I calculated the gap between filled and empty levels and maximum shift of a host atom of 6 tin interstitials in crystals that contain oxygen with PBEsol. The program used was the unnamed code. The results are collected in the table.

| crystal | crystal structure | defect | gap between filled and empty levels (eV) | max. shift of a host atom (Å) |
|---|---|---|---|---|
| SnO2 | Pbca | Sn interstitial, cell of 49 atoms | 0.402 | 0.7 |
| MgSnO2 | P2_1/m | Sn interstitial, cell of 33 atoms | 0.220 | 1.8 |
| Ba2ZrSnO6 | P4/mmm | Sn interstitial, cell of 31 atoms | 0.215 | 0.8 |
| BaSnO3 | cubic perovskite | Sn interstitial, cell of 36 atoms | 0.000 | 1.2 |
| Cd6SnO8 | Fm-3m | Sn interstitial, cell of 31 atoms | 0.000 | 0.1 |
| Cd2SnO4 | Pbam | Sn interstitial, cell of 29 atoms | 0.000 | 2.2 |

In this table, the maximum shift of a host atom and the gap between filled and empty levels are not clearly related.